Computed values of mean nearest-neighbour distance and surface energy, films with (001) faces

Here you find 8 films with (001) faces, each with its mean nearest-neighbour distance and surface energy. These numbers come from PET-OMAD-S calculations run in UPET.

| crystal | crystal structure | film | mean nearest-neighbour distance (Å) | surface energy (J/m²) |
|---|---|---|---|---|
| Hf5Te4(001) | I4/m | 7.6 Å | 2.83 | 1.25 |
| TaC(001) | rock salt | 6.7 Å | 2.16 | 1.66 |
| Ga(001) | Cmce | 9.0 Å | 2.47 | 0.65 |
| AlSiP3(001) | Pnma | 9.1 Å | 2.24 | 0.77 |
| Mo2C(001) | Pbcn | 5.2 Å | 2.04 | 3.17 |
| ZrN(001) | rock salt | 11.5 Å | 2.23 | 1.45 |
| CsCl(001) | rock salt | 3.4 Å | 3.44 | 0.10 |
| Ta2NbC3(001) | Immm | 4.8 Å | 2.17 | 3.64 |

Of all crystals here, CsCl(001) comes out with the lowest surface energy, 0.10 J/m². At the other end is Ta2NbC3(001), with 3.64 J/m². On the whole, a larger mean nearest-neighbour distance tends to come with a lower surface energy.

Hf5Te4(001) and Ga(001) go against this tendency. With a mean nearest-neighbour distance of 2.83 Å, Hf5Te4(001) is above Ga(001) (2.47 Å), while the surface energy of Hf5Te4(001), 1.25 J/m², is higher than that of Ga(001), 0.65 J/m². Splitting the table helps here: the 3 crystals that contain carbon have an average surface energy of 2.82 J/m², the other crystals one of 0.84 J/m². Compare TaC(001) and Ta2NbC3(001): with a mean nearest-neighbour distance of 2.16 Å and 2.17 Å, they are very close, yet the surface energy is 1.66 J/m² for one and 3.64 J/m² for the other.